The following table contains 10 crystals that contain hafnium. For each, the volume per atom, Young's modulus and bulk modulus were computed with SevenNet-0 in SevenNet.

```
crystal	structure	volume per atom (Å³)	Young's modulus (GPa)	bulk modulus (GPa)
Zr2HfCN2	I4mm	12.4	301	242.14
ZrHf2SnO8	Pmmm	12.8	224	188.26
ZrHfGe2O6	P4/mmm	13.9	132	169.00
SrHf2PbO6	P4/mmm	14.3	223	167.25
HfTiW2Si4	Pm	15.1	108	159.00
Hf3Au4	R-3	19.4	54	152.56
Sr2HfSnO6	P4/m	13.9	213	146.16
ZrHfSi2	Pmc2_1	17.5	156	144.45
Hf2PC	R3m	19.3	65	122.88
HfIn2GeO7	Cm	14.5	101	111.28
```

The volume per atom ranges from 12.4 Å³ for Zr2HfCN2 to 19.4 Å³ for Hf3Au4. In general, the Young's modulus is lower where the volume per atom is larger, with some exceptions. Not every pair follows the trend, however. ZrHfSi2 has a larger volume per atom than HfIn2GeO7, with 17.5 Å³ compared with 14.5 Å³, but its Young's modulus of 156 GPa is higher than the 101 GPa of HfIn2GeO7. The 5 crystals that contain oxygen have a mean volume per atom of 13.9 Å³, compared with 16.7 Å³ for the remaining ones. With a volume per atom of 14.3 Å³, SrHf2PbO6 is close to HfIn2GeO7 (14.5 Å³). Their Young's moduli, however, are clearly different: 223 GPa for SrHf2PbO6 and 101 GPa for HfIn2GeO7.